Table of volume per atom, density and minimum direct gap for crystals of space group P4/mmm

For 11 crystals of space group P4/mmm, the volume per atom, density and minimum direct gap were calculated with PBE, using SIESTA, and are given below. The column of mean atomic mass was derived from the formulas alone.

```json
[
  {"crystal": "YAlN2", "volume per atom (Å³)": 12.3, "mean atomic mass (u)": 35.98, "density (g/cm³)": 4.85, "minimum direct gap (eV)": 0.3},
  {"crystal": "BaTi2PbO6", "volume per atom (Å³)": 12.8, "mean atomic mass (u)": 53.63, "density (g/cm³)": 6.95, "minimum direct gap (eV)": 1.9},
  {"crystal": "Ca2ScNbO6", "volume per atom (Å³)": 13.1, "mean atomic mass (u)": 31.40, "density (g/cm³)": 3.98, "minimum direct gap (eV)": 1.3},
  {"crystal": "CsLiTa2O6", "volume per atom (Å³)": 13.3, "mean atomic mass (u)": 59.77, "density (g/cm³)": 7.49, "minimum direct gap (eV)": 2.0},
  {"crystal": "Sr2ScNbO6", "volume per atom (Å³)": 13.6, "mean atomic mass (u)": 40.91, "density (g/cm³)": 4.98, "minimum direct gap (eV)": 2.5},
  {"crystal": "ScNbPb2O6", "volume per atom (Å³)": 13.7, "mean atomic mass (u)": 64.83, "density (g/cm³)": 7.83, "minimum direct gap (eV)": 1.4},
  {"crystal": "KYZr2O6", "volume per atom (Å³)": 14.0, "mean atomic mass (u)": 40.64, "density (g/cm³)": 4.82, "minimum direct gap (eV)": 3.0},
  {"crystal": "NaZr2BiO6", "volume per atom (Å³)": 14.2, "mean atomic mass (u)": 51.04, "density (g/cm³)": 5.98, "minimum direct gap (eV)": 2.4},
  {"crystal": "BaSrHf2O6", "volume per atom (Å³)": 14.6, "mean atomic mass (u)": 67.79, "density (g/cm³)": 7.73, "minimum direct gap (eV)": 3.9},
  {"crystal": "BaHf2PbO6", "volume per atom (Å³)": 14.7, "mean atomic mass (u)": 79.75, "density (g/cm³)": 9.04, "minimum direct gap (eV)": 3.5},
  {"crystal": "BaZr2PbO6", "volume per atom (Å³)": 15.0, "mean atomic mass (u)": 62.30, "density (g/cm³)": 6.91, "minimum direct gap (eV)": 3.3}
]
```

- Of the crystals in the table, BaSrHf2O6 had the largest minimum direct gap, at 3.9 eV, and YAlN2 the smallest, at 0.3 eV.
- In most cases, a larger volume per atom went with a larger minimum direct gap.
- ScNbPb2O6 and CsLiTa2O6 went against this. With a volume per atom of 13.7 Å³, ScNbPb2O6 exceeded CsLiTa2O6, at 13.3 Å³, yet the minimum direct gap of ScNbPb2O6 was 1.4 eV and thus smaller than the 2.0 eV of CsLiTa2O6.